6 crystals with the wurtzite structure, each with its effective electron mass, lattice parameter a and effective hole mass. The numbers come from my TPSS calculations in VASP 6.6.1.

| crystal | electron mass (mₑ) | a (Å) | hole mass (mₑ) |
|---|---|---|---|
| CdSe | 0.076 | 4.391 | 0.2 |
| AlSb | 0.157 | 4.378 | 0.2 |
| AlAs | 0.304 | 4.028 | 0.3 |
| MgO | 0.339 | 3.315 | 1.0 |
| ZnO | 0.134 | 3.272 | 0.4 |
| GeC | 0.327 | 3.219 | 0.5 |

CdSe has the largest lattice parameter a in the table, 4.391 Å. GeC has the smallest, 3.219 Å. A larger effective hole mass tends to go with a smaller lattice parameter a, though not in every case. Compare MgO and ZnO. The effective hole mass of MgO is larger (1.0 mₑ against 0.4 mₑ), but its lattice parameter a, 3.315 Å, is larger than that of ZnO, 3.272 Å.